Calculated maximum atomic spin moment and gap between filled and empty levels of point defects in crystals that contain sulfur

For 8 point defects in crystals that contain sulfur, the table lists maximum atomic spin moment and gap between filled and empty levels. These are calculated values, obtained with HSE06 in VASP. The crystal structures themselves come from an earlier relaxation with r2SCAN+D3(BJ).

| crystal | crystal structure | defect | max. spin moment of an atom (μB) | gap between filled and empty levels (eV) |
|---|---|---|---|---|
| Sn2SeS3 | P3m1 | Al-doped, cell of 24 atoms | 0.1 | 0.00 |
| ZrHf2Se3S3 | P3m1 | 12.5% Nb | 0.7 | 0.00 |
| In2SeS | P6_3mc | P-doped, cell of 32 atoms | 0.2 | 0.00 |
| Ga2In2Se3S | P3m1 | Mn-doped, cell of 32 atoms | 4.3 | 0.04 |
| HfSn3S8 | Cm | S vacancy (site 1 of 8), cell of 23 atoms | 0.0 | 0.06 |
| Hf2TiS6 | C2/m | S vacancy (next to 1 Hf and 2 Ti), cell of 26 atoms | 0.7 | 0.15 |
| Sn2Se3S | P2/m | P-doped, cell of 24 atoms | 0.3 | 0.36 |
| ZrTiSeS3 | P3m1 | Se vacancy, cell of 23 atoms | 0.6 | 0.59 |

I can't see any clear relation between gap between filled and empty levels and maximum atomic spin moment in this table.